The following table contains calculated values of the minimum optical phonon frequency, mean nearest-neighbour distance and Poisson's ratio for 13 crystals of space group I-4m2. The calculations were performed in the unnamed code with r2SCAN.

| crystal | min. optical phonon at Γ (cm⁻¹) | mean nearest-neighbour distance (Å) | Poisson's ratio |
|---|---|---|---|
| ZrHf2TaN4 | 86 | 2.24 | 0.27 |
| HfPdRuSi2 | 92 | 2.46 | 0.30 |
| HfTi2TaN4 | 136 | 2.16 | 0.25 |
| PdSiGe | 125 | 2.62 | 0.47 |
| In5Bi2P3 | 24 | 2.66 | 0.30 |
| In3SbP2 | 46 | 2.62 | 0.29 |
| CdHg4S5 | 19 | 2.56 | 0.38 |
| HfTaNb2C4 | 143 | 2.24 | 0.20 |
| HfPtRuSi2 | 80 | 2.46 | 0.30 |
| TaNb2VC4 | 163 | 2.18 | 0.22 |
| Li2ScInO4 | 134 | 2.13 | 0.25 |
| MgHg4S5 | 18 | 2.53 | 0.38 |
| HfNiRuSi2 | 114 | 2.43 | 0.29 |

At 0.47, the Poisson's ratio of PdSiGe is the highest in this set. That of HfTaNb2C4, at 0.20, is the lowest. The data indicate that Poisson's ratio and mean nearest-neighbour distance tend to increase together. A higher Poisson's ratio is mostly accompanied by a larger mean nearest-neighbour distance. This does not hold for HfPdRuSi2 and In3SbP2. The Poisson's ratio is 0.30 for HfPdRuSi2 and 0.29 for In3SbP2, whereas the mean nearest-neighbour distance is 2.46 Å for HfPdRuSi2 and 2.62 Å for In3SbP2, so that the mean nearest-neighbour distance of HfPdRuSi2 is smaller. Separating the 4 crystals that contain tantalum from the rest gives mean Poisson's ratios of 0.24 and 0.33, respectively.